## Calculated elastic constant C13, elastic constant C44 and Debye temperature of crystals that contain aluminium

Values of elastic constant C13, elastic constant C44 and Debye temperature are given for 10 crystals that contain aluminium. All were calculated with PBEsol in the unnamed code.

| crystal | C13 (GPa) | C44 (GPa) | elastic Debye temperature (K) |
|---|---|---|---|
| Al3Fe2 (I4/mmm) | 114.9 | 142.19 | 642 |
| AlCoCu (I4mm) | 152.9 | 132.72 | 495 |
| Nb3Al2W3 (R32) | 164.4 | 118.40 | 388 |
| Al2Ru3Mo3 (R32) | 193.4 | 116.66 | 436 |
| Ti3AlN4 (P3m1) | 169.5 | 60.01 | 563 |
| ThAlRh (P-62m) | 117.1 | 57.82 | 263 |
| Al3Rh (P6_3/mmc) | 48.1 | 53.04 | 451 |
| AlFe6Ge2 (P-62m) | 138.9 | 32.99 | 342 |
| Al2HgTe4 (P-42m) | 23.1 | 19.56 | 178 |
| AlGaBi2 (R3m) | 24.2 | 19.01 | 187 |

- A higher Debye temperature mostly goes with a higher elastic constant C44 in this set.
- Against the trend, Ti3AlN4, although its Debye temperature (563 K) is higher than that of Nb3Al2W3 (388 K), has an elastic constant C44 of 60.01 GPa, which is lower than the 118.40 GPa of Nb3Al2W3.
- The Debye temperature is highest for Al3Fe2 (642 K) and lowest for Al2HgTe4 (178 K).